Below, 10 crystals of space group P-4m2 are listed together with their volume per atom, elastic constant C13 and formation energy. All values were obtained from calculations with MACE-MPA-0 in MACE.

| crystal | volume per atom (Å³) | C13 (GPa) | formation energy (eV/atom) |
|---|---|---|---|
| HfGeO4 | 10.784 | 64.1 | -2.526 |
| Mg2Co3Ni3C2 | 10.864 | 94.6 | -0.102 |
| NbSiC2 | 12.179 | 117.9 | 0.138 |
| Nb2Al3Co3 | 13.850 | 125.7 | -0.234 |
| Fe3Co2Pt7 | 14.259 | 187.8 | -0.191 |
| TiIr2Mo5 | 15.196 | 189.1 | -0.223 |
| Al2CS | 15.302 | 77.9 | -0.601 |
| In3AgP2Se2 | 27.829 | 42.6 | -0.324 |
| Zn3CdTe2Se2 | 28.268 | 39.5 | -0.567 |
| Cs2K3AgTeO2 | 35.093 | 13.5 | -1.031 |

In most cases, the formation energy is higher where the elastic constant C13 is higher. The tendency is not followed by TiIr2Mo5 and NbSiC2. Although the elastic constant C13 of TiIr2Mo5 is higher (189.1 GPa against 117.9 GPa), its formation energy is lower than that of NbSiC2 (-0.223 eV/atom against 0.138 eV/atom). Values of elastic constant C13 extend from 13.5 GPa, calculated for Cs2K3AgTeO2, up to 189.1 GPa, calculated for TiIr2Mo5.